**Mean nearest-neighbour distance, maximum zone-centre phonon frequency without LO shift and density of crystals of three elements**

The table below lists the mean nearest-neighbour distance, maximum zone-centre phonon frequency without LO shift and density of 18 crystals of three elements, all calculated with LDA in CP2K.

```
crystal,mean nearest-neighbour distance (Å),"max. phonon at Γ, no LO shift (cm⁻¹)",density (g/cm³)
Hg2AsBr (R3m),2.62,199,7.651
Co2Sn3Pb (Fmm2),2.69,214,10.586
Ni3Sn2Bi2 (Cm),2.59,223,10.709
RbZn4As3 (P4/mmm),2.62,234,5.651
YScAs2 (P4/mmm),2.77,244,5.537
GaInAs2 (P-4m2),2.50,245,5.585
Hg3SeS2 (I-4m2),2.55,267,7.969
Zn2TeS (P3m1),2.38,312,5.266
Si5GeSn2 (Cmm2),2.42,462,4.105
InBSb2 (P3m1),2.41,521,6.172
PbZrO3 (P4mm),2.11,579,8.208
YGaN2 (P-4m2),2.05,622,5.473
ScGaN2 (P3m1),1.99,632,4.739
ZnNi3C (Pm-3m),2.00,661,8.400
Al3PN2 (Imm2),1.96,663,3.040
GaAlN2 (Pmc2_1),1.89,729,4.846
ScBP2 (P3m1),2.10,735,3.186
AlBN2 (R3m),1.63,1037,3.435
```

On the whole, maximum zone-centre phonon frequency without LO shift goes down as density goes up: where the density is higher, the maximum zone-centre phonon frequency without LO shift tends to be lower. Compare ZnNi3C and YScAs2: ZnNi3C has a density of 8.400 g/cm³ and YScAs2 one of 5.537 g/cm³, so ZnNi3C has the higher density. Its maximum zone-centre phonon frequency without LO shift is higher, though: 661 cm⁻¹ for ZnNi3C, 244 cm⁻¹ for YScAs2.

PbZrO3 and GaInAs2 are another exception: PbZrO3 has the higher density (8.208 g/cm³ against 5.585 g/cm³), yet its maximum zone-centre phonon frequency without LO shift is higher (579 cm⁻¹ against 245 cm⁻¹). The density runs from 3.040 g/cm³ for Al3PN2 up to 10.709 g/cm³ for Ni3Sn2Bi2. The density hardly differs between YScAs2 (5.537 g/cm³) and YGaN2 (5.473 g/cm³), yet the maximum zone-centre phonon frequency without LO shift does: 244 cm⁻¹ against 622 cm⁻¹.